## Calculated densities for crystals that contain ruthenium

We calculated the densities of 10 crystals that contain ruthenium with PBE, using VASP, and collect the values below. The mean atomic mass listed here is derived from the formula rather than calculated.

```
crystal               mean atomic mass (u)  density (g/cm³)
Al2RuCN2 (P4/mmm)                       33              5.4
KRuP4 (P4/mmm)                          44              3.2
MnRuN2 (P-3m1)                          46              8.4
RuSi3 (Cu3Au type)                      46              5.7
Ru2C (antifluorite)                     71             10.1
AlRu3 (Fm-3m)                           83              9.8
LaRu2OsSi2 (P4/mmm)                     98              8.0
InRu2 (P-4m2)                          106             10.1
Ru2Sb (antifluorite)                   108              9.6
Tl3Ru (Cu3Au type)                     179             12.7
```

At the top of the density range stands Tl3Ru with 12.7 g/cm³. At the bottom stands KRuP4 with 3.2 g/cm³. The density and the mean atomic mass tend to move together. Where the density is higher, the mean atomic mass is mostly higher too. An exception appears between Ru2C (density 10.1 g/cm³, mean atomic mass 71 u) and Ru2Sb (density 9.6 g/cm³, mean atomic mass 108 u). The density is higher for Ru2C, but its mean atomic mass is lower. The atoms of Ru2Sb are heavier than those of Ru2C, yet Ru2Sb has the lower density. This follows from its larger volume per atom, 18.59 Å³ compared with 11.70 Å³. Volumes from PBE are usually slightly larger than measured ones, which makes the densities slightly too low.